# Calculated effective hole mass and band gap, crystals of space group Cmmm that contain oxygen

The effective hole mass and band gap given here for 6 crystals of space group Cmmm that contain oxygen came from PBE calculations run in FLEUR. Relaxed structures were taken from prior PBEsol calculations. The mean atomic mass in the table was not a result of the calculations but followed from the formula.

```
crystal  hole mass (mₑ)  mean atomic mass (u)  band gap (eV)
HfTi3O8            2.51                 37.51          2.020
ZrTiO4             1.90                 33.85          2.161
ZrHfO4             2.04                 55.62          3.707
SnTeO4             0.61                 51.72          0.633
VGaO4              1.89                 30.78          0.453
GeTeO4             0.55                 44.04          0.515
```

A larger effective hole mass tended to go with a larger band gap in this table. An example that did not follow was HfTi3O8 against ZrTiO4. The effective hole mass was 2.51 mₑ for HfTi3O8 and 1.90 mₑ for ZrTiO4, yet the band gap of HfTi3O8 (2.020 eV) was smaller than that of ZrTiO4 (2.161 eV). ZrTiO4 and VGaO4 showed that a similar effective hole mass (1.90 mₑ against 1.89 mₑ) need not mean a similar band gap: they had 2.161 eV and 0.453 eV. The band gaps here were computed with PBE, which usually gives smaller values than measurement.